### Change in volume per atom and distance to the site's neighbours for a set of point defects in crystals that contain cadmium

The table lists 13 point defects in crystals that contain cadmium with their change in volume per atom and distance to the site's neighbours. All values were calculated with PBEsol in the unnamed code.

| crystal | crystal structure | defect | change in volume (%) | mean distance to neighbours (Å) |
|---|---|---|---|---|
| BeCdGe2As4 | I-4 | Sb-doped, cell of 40 atoms | 1.68 | 2.6897 |
| CdPtF6 | R-3 | In-doped, cell of 32 atoms | 1.54 | 2.1159 |
| Zn5Cd2Se2S5 | R3m | Cl-doped, cell of 42 atoms | 1.22 | 2.6413 |
| Cd4HgTe5 | I-4 | In-doped, cell of 30 atoms | 1.20 | 2.8631 |
| MgZnCd2S4 | P3m1 | B-doped, cell of 32 atoms | 0.72 | 1.9687 |
| CdCu2SiTe4 | I-42m | Br-doped, cell of 32 atoms | 0.39 | 2.6987 |
| CdSe | wurtzite | 5.56% Ti | -0.28 | 2.5265 |
| Cd8Se3S5 | P3m1 | 12.5% Al | -0.99 | 2.4902 |
| CdCu2GeSe4 | I-42m | P-doped, cell of 32 atoms | -1.01 | 2.3047 |
| Cd3Hg3Te4Se2 | Cm | Au-doped, cell of 24 atoms | -1.44 | 2.6819 |
| AlCd2AgTe4 | Amm2 | 12.5% Fe | -1.59 | 2.6014 |
| CdHgS2 | Pna2_1 | Zn-doped, cell of 32 atoms | -1.72 | 2.3456 |
| RbCd4As3 | R-3m | 16.7% C | -4.87 | 2.4454 |

- Knowing the distance to the site's neighbours of a crystal here does not tell us much about its change in volume per atom.
- Sb-doped BeCdGe2As4 and Au-doped Cd3Hg3Te4Se2 are close in distance to the site's neighbours, with 2.6897 Å and 2.6819 Å. In change in volume per atom they are far apart, at 1.68 % and -1.44 %.
- Group the crystals that contain tellurium. There are 4 of them, with a mean distance to the site's neighbours of 2.7113 Å. The others average 2.3920 Å.
- The distance to the site's neighbours is largest for In-doped Cd4HgTe5 (2.8631 Å) and smallest for B-doped MgZnCd2S4 (1.9687 Å).